Reading a table of crystals that contain chromium: bulk modulus, shear modulus, minimum optical phonon frequency and density

The bulk modulus, shear modulus, minimum optical phonon frequency and density of 10 crystals that contain chromium appear in the table that follows. They come from calculations with SevenNet-l3i5, carried out in SevenNet.

| crystal | bulk modulus (GPa) | shear modulus (GPa) | min. optical phonon at Γ (cm⁻¹) | density (g/cm³) |
|---|---|---|---|---|
| HfCrSb2 (P-3m1) | 63 | 31 | 116 | 8.841 |
| HfTiCr2N4 (P2/m) | 175 | 52 | -78 | 8.420 |
| NbCr2MoN2 (P4mm) | 189 | 61 | 49 | 7.937 |
| Nb2CrCN2 (Immm) | 204 | 85 | 56 | 7.400 |
| ZrHfCrN3 (Imm2) | 219 | 96 | 102 | 9.110 |
| TiTa2CrW2 (C2/m) | 225 | 57 | 92 | 14.009 |
| Hf3CrN4 (Pm-3m) | 239 | 95 | -146 | 11.967 |
| CrNi3 (P-6m2) | 252 | 73 | 93 | 8.595 |
| V4CrN5 (I4/m) | 281 | 64 | -89 | 6.138 |
| Ta7CrN8 (P-3m1) | 303 | 139 | -242 | 13.825 |

In this table there is no clear relation between the density and the shear modulus. Compare TiTa2CrW2 and Ta7CrN8. Their densities are nearly equal (14.009 g/cm³ and 13.825 g/cm³), whereas the shear modulus is 57 GPa for the one and 139 GPa for the other.

Negative entries in the table of phonon frequencies are to be read as imaginary frequencies, and their presence shows that the structure, as given, is not stable. Calculations of this kind do not show whether all of these crystals can be made, and some of them exist only on paper.